We calculated the density and volume per atom for 17 crystals of three elements with SevenNet-0 in SevenNet. The results are given in the table. We obtained the mean atomic mass from the formula of each crystal, not from the calculations.

| crystal | structure | density (g/cm³) | volume per atom (Å³) | mean atomic mass (u) |
|---|---|---|---|---|
| Sr2ZnN2 | I4/mmm | 4.6 | 19.5 | 54 |
| Nb3Mn8Al | P3m1 | 7.9 | 13.0 | 62 |
| NbNiSi | P4_222 | 6.4 | 15.6 | 60 |
| Zr3NbC4 | R-3m | 6.8 | 12.7 | 52 |
| CoNi2Sn6 | P-3m1 | 8.0 | 20.6 | 99 |
| NbAl3O7 | Cmmm | 4.0 | 10.9 | 26 |
| ZnHgSe2 | P3m1 | 6.5 | 27.2 | 106 |
| Hf2TiN3 | I4/mmm | 11.1 | 11.1 | 74 |
| SrAuBi | P6_3/mmc | 8.8 | 31.0 | 165 |
| ZrHfO4 | P2_1/m | 8.0 | 11.5 | 56 |
| Hf3CN2 | P-3m1 | 13.3 | 12.0 | 96 |
| Al2CuIr | P6_3mc | 8.8 | 14.7 | 77 |
| GaNi2Bi | Pmn2_1 | 10.1 | 16.2 | 99 |
| Si3GeO8 | P-4 | 2.5 | 15.8 | 24 |
| ZrHfSe4 | P4/mmm | 6.9 | 23.6 | 98 |
| Ga2TeS2 | I4_1md | 4.1 | 27.1 | 66 |
| Zr3N2O3 | Cmcm | 4.9 | 14.8 | 44 |

When the crystals were compared by density and by mean atomic mass, a higher density was mostly matched by a higher mean atomic mass. For Hf2TiN3 compared with ZnHgSe2, the tendency was reversed. The density was 11.1 g/cm³ against 6.5 g/cm³, while the mean atomic mass was 74 u against 106 u, so Hf2TiN3 had the higher density and still the lower mean atomic mass. For ZnHgSe2 the mean atomic mass was higher than for Hf2TiN3, but the density was lower. The volume per atom explained this: 27.2 Å³ for ZnHgSe2, 11.1 Å³ for Hf2TiN3. With density equal to mean atomic mass over volume per atom, the larger volume gave ZnHgSe2 the lower value.